Mean nearest-neighbour distance, formation energy and density for a set of crystals that contain oxygen

Below you will find 16 crystals that contain oxygen, together with their mean nearest-neighbour distance, formation energy and density. These numbers were calculated using MACE and MACE-MPA-0+D3(BJ). The mean atomic mass is included for comparison. It follows from the formula rather than from the calculations.

\begin{tabular}{lrrrrr}
\hline
crystal & structure & mean atomic mass (u) & mean nearest-neighbour distance (Å) & formation energy (eV/atom) & density (g/cm³) \\
\hline
Ca4Sb2O & I4/mmm & 59.98 & 2.6624 & -1.7474 & 3.974 \\
Bi2SeO2 & I4/mmm & 105.79 & 2.5155 & -1.2033 & 9.510 \\
Sr2HfSnO6 & P4/mmm & 56.84 & 2.2105 & -3.0452 & 6.863 \\
LaHfNO2 & Pmma & 72.68 & 2.1428 & -2.9420 & 8.703 \\
CaTi2PbO6 & P4/mmm & 43.90 & 2.0985 & -2.9139 & 6.125 \\
Ga3InCd2O8 & R-3m & 48.34 & 2.0562 & -1.7992 & 6.564 \\
ZrTi2Pb3O9 & Pm & 63.50 & 2.0328 & -2.5466 & 7.763 \\
CsBrO3 & R3m & 52.16 & 1.9958 & -0.9633 & 4.135 \\
LiGaO2 & I4\_1/amd & 27.17 & 1.9730 & -2.1892 & 5.188 \\
Sc2TaNbO8 & Cm & 40.98 & 1.9464 & -3.2799 & 4.890 \\
ScAlGa2O6 & Cm & 30.74 & 1.9057 & -2.6973 & 4.943 \\
LuAl2InO6 & Cm & 43.97 & 1.8469 & -3.0135 & 6.040 \\
TiSiO4 & Pmmm & 23.32 & 1.8352 & -2.9775 & 4.203 \\
HfSiO4 & F-43m & 45.10 & 1.6800 & -3.1469 & 3.220 \\
SiO2 & P3\_221 & 20.03 & 1.6240 & -3.0034 & 2.630 \\
Na2AlH4ClO4 & P4/nmm & 14.70 & 1.3909 & -1.8825 & 2.071 \\
\hline
\end{tabular}

The largest mean nearest-neighbour distance in this table is that of Ca4Sb2O, 2.6624 Å, while the smallest is that of Na2AlH4ClO4, 1.3909 Å. As a rule, crystals with a larger mean nearest-neighbour distance also have a higher mean atomic mass, though there are exceptions. Compared with HfSiO4, LiGaO2 has the larger mean nearest-neighbour distance (1.9730 Å against 1.6800 Å), yet its mean atomic mass of 27.17 u is lower than the 45.10 u of HfSiO4. The same thing happens with CaTi2PbO6 and CsBrO3. Although CaTi2PbO6 has a larger mean nearest-neighbour distance than CsBrO3 (2.0985 Å versus 1.9958 Å), its mean atomic mass is lower (43.90 u versus 52.16 u).

Bear in mind that these calculations cannot show whether every one of these crystals can be made. Some of them exist only on paper.